Computed minimum direct gap and mean nearest-neighbour distance of films with (100) faces that contain sulfur

Here 11 films with (100) faces that contain sulfur are listed with minimum direct gap and mean nearest-neighbour distance. These values were calculated in GPAW with PBE.

| crystal | crystal structure | film | minimum direct gap (eV) | mean nearest-neighbour distance (Å) |
|---|---|---|---|---|
| Pb6SeS5(100) | C2/m | 12.8 Å | 1.11 | 2.7772 |
| NaBiS2(100) | Fdd2 | 6.1 Å | 1.01 | 2.6531 |
| CdBiS2Br(100) | C2/m | 19.9 Å | 0.77 | 2.6278 |
| CdHgS2(100) | Pmn2_1 | 12.7 Å | 1.07 | 2.5257 |
| K2S3(100) | Cmc2_1 | 3.7 Å | 1.80 | 2.4743 |
| ZnCd2S3(100) | I-4m2 | 8.1 Å | 1.75 | 2.4127 |
| Ge4Se5S3(100) | C2 | 10.2 Å | 1.31 | 2.3150 |
| Al2SeS(100) | Pmn2_1 | 9.4 Å | 1.32 | 2.2993 |
| CuAgAs2S2(100) | Pmn2_1 | 5.8 Å | 1.08 | 2.2710 |
| Si3S2O4(100) | – | 8 Å, S at the surface | 4.66 | 1.7396 |
| CdSO4(100) | Pmn2_1 | 13.2 Å | 3.06 | 1.6221 |

Of the crystals in the table, Si3S2O4(100) has the largest minimum direct gap, at 4.66 eV. The smallest minimum direct gap belongs to CdBiS2Br(100), at 0.77 eV. The minimum direct gap and the mean nearest-neighbour distance tend to move in opposite directions in this table. Compare K2S3(100) with CuAgAs2S2(100). The minimum direct gap of K2S3(100) is larger: 1.80 eV against 1.08 eV. The mean nearest-neighbour distance of K2S3(100) is larger: 2.4743 Å against 2.2710 Å. The comparison of Pb6SeS5(100) with CdBiS2Br(100) gives one more exception. The minimum direct gap is 1.11 eV for Pb6SeS5(100) and 0.77 eV for CdBiS2Br(100), so Pb6SeS5(100) has the larger value. The mean nearest-neighbour distance is 2.7772 Å for Pb6SeS5(100) and 2.6278 Å for CdBiS2Br(100), which makes it larger for Pb6SeS5(100).